## Calculated density and volume per atom for crystals of space group P3m1

I calculated the density and volume per atom of 8 crystals of space group P3m1 with PBE, using VASP, and collected the results in the following table. The mean atomic mass followed from the formula and was therefore not one of the calculated results. As a rule, PBE overestimates volumes a little, so the densities it gives come out slightly low.

| crystal | density (g/cm³) | volume per atom (Å³) | mean atomic mass (u) |
|---|---|---|---|
| Ge2SnTe3 | 6.02 | 29.72 | 108 |
| MgCd3Se3 | 5.23 | 27.14 | 85 |
| Sn2PbO2 | 6.91 | 22.92 | 95 |
| Cd2SO | 5.31 | 21.33 | 68 |
| AlIn3Sb2N2 | 6.43 | 20.75 | 80 |
| MgZn5S6 | 3.64 | 20.65 | 45 |
| B3N | 2.04 | 9.47 | 12 |
| B3AsN2 | 4.46 | 8.40 | 23 |

Ge2SnTe3 had the largest volume per atom of all the crystals, 29.72 Å³, whereas the volume per atom of B3AsN2 was the smallest, 8.40 Å³. When the crystals were compared, those with a larger volume per atom mostly also had a higher mean atomic mass.

An exception to this was MgCd3Se3: its volume per atom (27.14 Å³) was larger than that of Sn2PbO2 (22.92 Å³), but its mean atomic mass (85 u) was lower than that of Sn2PbO2 (95 u). The mean volume per atom was 12.87 Å³ for the 3 crystals that contain nitrogen and 24.35 Å³ for the remaining ones.